**Crystals of space group Cmcm that contain tin: volume per atom, density and lattice parameter c**

For 11 crystals of space group Cmcm that contain tin, the volume per atom, density and lattice parameter c were calculated with GPAW at the PBE level and are given in the table. Values of the mean atomic mass follow from the composition and were not obtained from the calculations.

| crystal | volume per atom (Å³) | mean atomic mass (u) | density (g/cm³) | c (Å) |
|---|---|---|---|---|
| Ge3Sn | 26.9 | 84.1 | 5.198 | 4.243 |
| NiCu2Sn | 14.0 | 76.1 | 9.038 | 4.312 |
| CaSn | 30.7 | 79.4 | 4.296 | 4.392 |
| BaSn | 40.3 | 128.0 | 5.272 | 4.725 |
| Ti3Sn | 18.0 | 65.6 | 6.062 | 4.746 |
| CoSnH3 | 11.1 | 36.1 | 5.412 | 4.783 |
| ZrSnH3 | 11.9 | 42.6 | 5.939 | 5.693 |
| NiAgAu2Sn2 | 19.8 | 133.0 | 11.151 | 5.843 |
| VSnH3 | 10.1 | 34.5 | 5.700 | 5.871 |
| CuAgAu2Sn2 | 19.9 | 133.8 | 11.140 | 5.950 |
| YGeSn | 23.9 | 93.4 | 6.491 | 6.241 |

The largest volume per atom in the table is that of BaSn, 40.3 Å³, and the smallest is that of VSnH3, 10.1 Å³. There is a tendency for the volume per atom to be larger in crystals whose mean atomic mass is higher. One exception is NiAgAu2Sn2. Its mean atomic mass is higher than that of CaSn (133.0 u against 79.4 u), but its volume per atom, 19.8 Å³, is smaller than that of CaSn, 30.7 Å³.